Using ABINIT 10.8.3, the mean nearest-neighbour distance and minimum direct gap of the 9 crystals with the cubic perovskite structure collected in this table were computed with PBEsol.

```
crystal  mean nearest-neighbour distance (Å)  minimum direct gap (eV)
CsGeBr3                                2.975                      0.4
SrGeO3                                 2.058                      1.0
MgSnO3                                 2.156                      2.1
TaAgO3                                 2.141                      2.1
KNbO3                                  2.157                      2.2
MgTiO3                                 2.057                      2.3
LiTaO3                                 2.129                      3.0
CsCdF3                                 2.417                      4.4
KMgF3                                  2.164                      7.4
```

Comparing the mean nearest-neighbour distance with the minimum direct gap across the table reveals no systematic trend. Across the table, the mean nearest-neighbour distance ranges from 2.057 Å for MgTiO3 to 2.975 Å for CsGeBr3.